## Calculated distance to the site's neighbours, change in volume per atom, maximum atomic spin moment and gap between filled and empty levels of point defects in crystals that contain gallium

This table holds 6 point defects in crystals that contain gallium. For each one it gives the distance to the site's neighbours, change in volume per atom, maximum atomic spin moment and gap between filled and empty levels, as calculated with r2SCAN0 in the unnamed plane-wave code.

| crystal | crystal structure | defect | mean distance to neighbours (Å) | change in volume (%) | max. spin moment of an atom (μB) | gap between filled and empty levels (eV) |
|---|---|---|---|---|---|---|
| LaGaS2O | Pbcm | As-doped, cell of 40 atoms | 2.322 | 4.32 | 0.34 | 2.10 |
| Ga2O3 | C2/m | Be-doped, cell of 40 atoms | 1.689 | -1.50 | 0.84 | 3.75 |
| InGaZnO4 | R3m | Cr-doped, cell of 28 atoms | 2.037 | -2.31 | 2.69 | 4.44 |
| NbGaO4 | C2/m | Sn-doped, cell of 36 atoms | 2.033 | 2.20 | 0.45 | 2.52 |
| GaAgSe2 | I-42d | P-doped, cell of 32 atoms | 2.385 | -0.97 | 0.37 | 1.54 |
| YGaO3 | Pnma | Zn-doped, cell of 40 atoms | 2.016 | 0.57 | 0.21 | 1.65 |

The maximum atomic spin moment ranges from 0.21 μB for Zn-doped YGaO3 to 2.69 μB for Cr-doped InGaZnO4. Crystals with a larger maximum atomic spin moment mostly have a larger gap between filled and empty levels as well. There are exceptions. Among the departures from this tendency is P-doped GaAgSe2. Its maximum atomic spin moment of 0.37 μB exceeds the 0.34 μB of As-doped LaGaS2O, whereas its gap between filled and empty levels (1.54 eV) is smaller than the 2.10 eV found for As-doped LaGaS2O.